### Volume per atom and density of crystals of three elements

This table summarizes calculated values of volume per atom and density for 14 crystals of three elements. Each value comes from LDA, as implemented in GPAW 26.7.0.

| crystal | volume per atom (Å³) | density (g/cm³) |
|---|---|---|
| GaInO3 (R-3) | 11.0 | 7.05 |
| TiAl5Rh (P4/mmm) | 15.5 | 4.37 |
| Pt2MoSi3 (Pmc2_1) | 14.3 | 11.03 |
| Ga4TeSe3 (P-3m1) | 24.8 | 5.38 |
| InPd6Pb (P4/mmm) | 15.6 | 12.79 |
| HfTiN2 (C2/m) | 10.2 | 10.32 |
| Co2NiSn6 (P-3m1) | 18.6 | 8.81 |
| SrPd2Si2 (I4/mmm) | 17.7 | 6.69 |
| Pd2GePb (Pmn2_1) | 17.7 | 11.56 |
| Ta2HgMo (Heusler) | 17.1 | 16.01 |
| NbIrS (Pmn2_1) | 17.4 | 10.10 |
| ZrHfC2 (P-6m2) | 12.2 | 10.02 |
| AgSnF6 (P-1) | 13.3 | 5.32 |
| AlGaIr2 (P4/mmm) | 13.3 | 14.98 |

Within this table, the volume per atom and the density show no clear relation to each other. Density follows directly from two quantities: the mean atomic mass and the volume per atom. Dividing the first, in u, by the second, in Å³, and multiplying by 1.6605 yields g/cm³. Volumes from LDA tend to be a little smaller than measured ones, so the densities come out slightly high.